Crystals that contain lanthanum: minimum optical phonon frequency, maximum zone-centre phonon frequency without LO shift and volume per atom

Below are PET-OMat-S results for 9 crystals that contain lanthanum. The calculations were run in UPET and give the minimum optical phonon frequency, maximum zone-centre phonon frequency without LO shift and volume per atom of each crystal.

```
crystal     structure  min. optical phonon at Γ (cm⁻¹)  max. phonon at Γ, no LO shift (cm⁻¹)  volume per atom (Å³)
LaLuS3           P3m1                               63                                   279                  24.6
LaVN2          P4/mmm                             -363                                   533                  14.2
CaLa4ZnSe8        I-4                              -26                                   192                  26.4
LaCu4Pd           R3m                               79                                   264                  16.3
KLaTaFeO6       F-43m                             -155                                   833                  12.4
LaHg2          P6/mmm                               34                                   109                  27.1
La2TiRuO6      P4/mmm                             -208                                   754                  12.5
LaEuAl8          Cmmm                               67                                   385                  21.3
La2FeCoSi2      P-4m2                               98                                   374                  19.9
```

The volume per atom of LaHg2 is the largest in this set, at 27.1 Å³. At the other end, KLaTaFeO6 has a volume per atom of 12.4 Å³. Maximum zone-centre phonon frequency without LO shift and volume per atom tend to move in opposite directions. Where the maximum zone-centre phonon frequency without LO shift is higher, the volume per atom is usually smaller. The trend does not hold for LaEuAl8 and LaCu4Pd. LaEuAl8 has a higher maximum zone-centre phonon frequency without LO shift than LaCu4Pd (385 cm⁻¹ and 264 cm⁻¹). Its volume per atom of 21.3 Å³ is still larger than the 16.3 Å³ of LaCu4Pd. In the table of phonon frequencies, imaginary frequencies are listed as negative numbers. Where such a value appears, the structure is not stable as given.